Computed shear modulus, transverse speed of sound and bulk modulus for crystals that contain mercury

We calculated the shear modulus, transverse speed of sound and bulk modulus of 14 crystals that contain mercury with PBE, using VASP, and the results are given below.

| crystal | shear modulus (GPa) | transverse speed of sound (km/s) | bulk modulus (GPa) |
|---|---|---|---|
| CsHg2 (cubic Laves) | 3.2 | 0.64 | 10.1 |
| HgO (zinc blende) | 5.2 | 0.73 | 80.6 |
| LiCuHgI4 (P222) | 6.5 | 1.13 | 13.3 |
| HgTe (zinc blende) | 13.2 | 1.33 | 34.2 |
| Hg3TeS2 (P3m1) | 13.2 | 1.34 | 43.3 |
| Zn2Hg3Te4Se (Cm) | 16.0 | 1.54 | 38.9 |
| CdHg4S5 (I-4m2) | 15.9 | 1.55 | 51.0 |
| MgHgTeSe (R3m) | 13.8 | 1.57 | 37.5 |
| CdHg2S3 (P3m1) | 15.9 | 1.59 | 51.4 |
| Cd3HgSe2S2 (Cm) | 15.3 | 1.65 | 48.1 |
| CaHg (CsCl type) | 20.1 | 1.66 | 36.2 |
| Mg4HgTe5 (Imm2) | 12.6 | 1.68 | 34.1 |
| YHg (CsCl type) | 27.4 | 1.72 | 65.9 |
| Li2MgHg (P4/mmm) | 16.5 | 1.77 | 30.7 |

Crystals with a higher shear modulus mostly had a higher transverse speed of sound as well. A counterexample was Zn2Hg3Te4Se compared with Mg4HgTe5. Its shear modulus of 16.0 GPa exceeded the 12.6 GPa of Mg4HgTe5, but its transverse speed of sound of 1.54 km/s was lower than the 1.68 km/s of Mg4HgTe5.